## Band gap and ionisation energy for a set of films with (110) faces

Each row gives the calculated band gap and ionisation energy of one of 12 films with (110) faces (r2SCAN, VASP 6.6.1). Each structure was first relaxed with PBEsol.

```
crystal       crystal structure             film  band gap (eV)  ionisation energy (eV)
KF(110)               rock salt            9.4 Å            5.5                    5.95
MgO(110)              rock salt           11.9 Å            2.7                    4.83
MgCdSe2(110)              I-42d           12.7 Å            2.4                    6.34
GeS2(110)                 I-42d            7.9 Å            2.3                    6.90
LiGaS2(110)              Pna2_1           10.1 Å            2.3                    5.46
SnC(110)            zinc blende  8.9 Å, H-capped            2.1                    4.67
CuI(110)            zinc blende           18.9 Å            1.9                    4.80
GaAgSe2(110)              I-42d            8.4 Å            1.8                    5.90
AlN(110)              rock salt           22.9 Å            1.6                    4.71
AlP(110)            zinc blende           17.4 Å            1.5                    6.00
AlAs(110)           zinc blende           14.1 Å            1.1                    5.63
AlSb(110)           zinc blende           13.1 Å            0.9                    5.07
```

No clear link between ionisation energy and band gap appears in these values. The ionisation energy hardly separates KF(110) (5.95 eV) from AlP(110) (6.00 eV), but the band gap does: 5.5 eV against 1.5 eV.